# Table of formation energy and effective hole mass, crystals of space group Pm

The table lists 13 crystals of space group Pm with their formation energy and effective hole mass, calculated with r2SCAN in VASP.

\begin{tabular}{lrr}
\hline
crystal & formation energy (eV/atom) & hole mass (mₑ) \\
\hline
Al2GaIn2B3P8 & -0.2282 & 0.3 \\
Al2In2SbAsP2 & -0.3998 & 0.2 \\
Al4Sb2AsP & -0.4010 & 0.2 \\
AlIn3As4 & -0.4343 & 0.1 \\
Al3GaSbAs3 & -0.4766 & 0.2 \\
Al5Ga2In3As10 & -0.5060 & 0.2 \\
ZnCd2HgSe4 & -0.6271 & 0.2 \\
Mg3Zn2Cd3Te8 & -0.7353 & 0.3 \\
MgZn5TeSe3S2 & -0.9012 & 0.4 \\
Al3GaPN3 & -1.0044 & 0.4 \\
Mg3Zn3TeSe3S2 & -1.1116 & 0.5 \\
YScAlInN4 & -1.2616 & 2.3 \\
ZrHfTi2O8 & -3.5481 & 1.9 \\
\hline
\end{tabular}

Formation energy: maximum for Al2GaIn2B3P8 (-0.2282 eV/atom), minimum for ZrHfTi2O8 (-3.5481 eV/atom). Where the formation energy is higher, the effective hole mass is mostly smaller. Al2GaIn2B3P8 and Al3GaSbAs3 run against this. Al2GaIn2B3P8 has the higher formation energy (-0.2282 eV/atom against -0.4766 eV/atom), but its effective hole mass, 0.3 mₑ, is larger than the 0.2 mₑ of Al3GaSbAs3. A mean formation energy of -0.5890 eV/atom is found for the 8 crystals that contain aluminium, against -1.3847 eV/atom for the rest.